Covered here: 11 crystals of space group R-3m, each with its Debye temperature and longitudinal speed of sound as calculated by PET-MAD-S 1.6+D3(BJ) in UPET 0.3.1.

\begin{tabular}{lrr}
\hline
crystal & elastic Debye temperature (K) & longitudinal speed of sound (km/s) \\
\hline
Si3Ge3N8 & 983.97 & 10.06 \\
YSc3Al4N8 & 905.22 & 9.69 \\
Sc3Al4InN8 & 903.07 & 9.59 \\
ScAl2InN4 & 812.32 & 8.87 \\
ZnGeN2 & 612.35 & 7.13 \\
NaYF4 & 438.53 & 5.40 \\
NaSbF4 & 360.24 & 4.75 \\
Li5Br2Cl3 & 359.89 & 4.78 \\
NaAsF4 & 334.82 & 4.98 \\
NaBiF4 & 275.23 & 3.75 \\
LiBiF4 & 253.37 & 3.60 \\
\hline
\end{tabular}

At 10.06 km/s, the longitudinal speed of sound of Si3Ge3N8 is the highest listed. LiBiF4 sits at the other end with 3.60 km/s. Across the table, longitudinal speed of sound mostly increases along with Debye temperature, so a higher Debye temperature tends to mean a higher longitudinal speed of sound. NaSbF4 and NaAsF4 run against this tendency: NaSbF4 has the higher Debye temperature of the two (360.24 K against 334.82 K), yet its longitudinal speed of sound is lower (4.75 km/s against 4.98 km/s). Of the entries, 5 contain nitrogen. Their mean longitudinal speed of sound is 9.07 km/s, against 4.54 km/s for the remainder. For NaAsF4 4.98 km/s, NaSbF4 4.75 km/s, NaBiF4 3.75 km/s, where one element moves down its group, the longitudinal speed of sound goes down at every step.

These calculations leave open whether each crystal can be made. Some are known only on paper.